We calculated substitution energy and change in volume per atom for 8 gallium-doped crystals that contain silicon. All values come from PET-OMat-S calculations carried out in UPET 0.3.1.

| crystal | crystal structure | defect | substitution energy (eV) | change in volume (%) |
|---|---|---|---|---|
| Si5GeN8 | Pm | Ga-doped, cell of 28 atoms | 2.879 | 2.41 |
| Si3C | P-4m2 | Ga-doped, +1.2% biaxial strain in the (001) plane, cell of 32 atoms | 0.577 | 1.12 |
| LaPt2Si2 | Cmme | Ga-doped, cell of 30 atoms | 0.269 | 0.98 |
| WSiGe | Cm | Ga-doped, cell of 36 atoms | 0.389 | 0.50 |
| SiSn | R-3m | Ga-doped, cell of 28 atoms | −0.070 | 0.48 |
| SiGe3 | P-4m2 | Ga-doped, cell of 64 atoms | 0.065 | 0.33 |
| Si | Ia-3 | Ga-doped, cell of 64 atoms | 0.370 | 0.16 |
| Si3Sn | P3m1 | Ga-doped, cell of 36 atoms | −0.266 | −1.25 |

In change in volume per atom, the table spans from Ga-doped Si3Sn, at −1.25 %, up to Ga-doped Si5GeN8, at 2.41 %. There is a general tendency for a larger change in volume per atom to go with a higher substitution energy. The tendency does not hold for Ga-doped SiSn and Ga-doped Si. Although the change in volume per atom of Ga-doped SiSn is larger (0.48 % compared with 0.16 %), its substitution energy of −0.070 eV is lower than the 0.370 eV of Ga-doped Si. The energies listed are those of neutral defects, where atoms are exchanged with the pure elements.